Shear modulus and minimum direct gap for a set of crystals of space group Pmn2_1

Listed here are shear modulus and minimum direct gap for 6 crystals of space group Pmn2_1. They were obtained from calculations with Quantum ESPRESSO at the PBEsol level. Mean atomic masses follow from the formula of each crystal and are not results of the calculations.

```
crystal,shear modulus (GPa),minimum direct gap (eV),mean atomic mass (u)
B2PN,204,0.633,16.7
AlHO2,152,6.010,15.0
FeSeS,117,1.050,55.6
GaHO2,104,3.450,25.7
GaInN2,75,0.409,53.1
GaInS2,25,1.646,62.2
```

Crystals with a higher mean atomic mass tend to have a lower shear modulus, though not in every case. B2PN and AlHO2 do not follow this tendency. B2PN has the higher mean atomic mass (16.7 u against 15.0 u), but its shear modulus (204 GPa) is higher than that of AlHO2 (152 GPa).